**Change in volume per atom and distance to the site's neighbours of point defects in crystals that contain zirconium**

Calculated change in volume per atom and distance to the site's neighbours for 9 point defects in crystals that contain zirconium (PET-MAD-S 1.6, UPET 0.3.1).

```
crystal    crystal structure                      defect  change in volume (%)  mean distance to neighbours (Å)
Zr2Al4C5                R-3m                      25% In                   5.8                           2.2717
Zr5C2N3                 R-3m                       25% P                   3.9                           2.6133
ZrTa2N3                P-6m2                    5.56% Cl                   2.7                           2.4899
Zr2HfTiN4               Pmm2                    12.5% Bi                   2.3                           2.3718
Zr3Ga2                P4/mbm  Cd-doped, cell of 30 atoms                   1.2                           2.9516
ZrCuSiAs              P4/nmm  Hf-doped, cell of 32 atoms                  −0.3                           2.7807
Zr2CN                 P4/mmm                    8.33% Hf                  −0.4                           2.3277
ZrWN2                    P-6                    16.7% Ti                  −1.8                           2.1773
ZrCdSb2                 P3m1                      25% Cu                  −3.3                           2.6494
```

Plotted against the distance to the site's neighbours, the change in volume per atom would show no clear pattern for these entries. Range of change in volume per atom: from −3.3 % for ZrCdSb2 with 25% Cu up to 5.8 % for Zr2Al4C5 with 25% In. Split by whether they contain carbon: 3 crystals do, with a mean change in volume per atom of 3.1 %, and the rest average 0.1 %.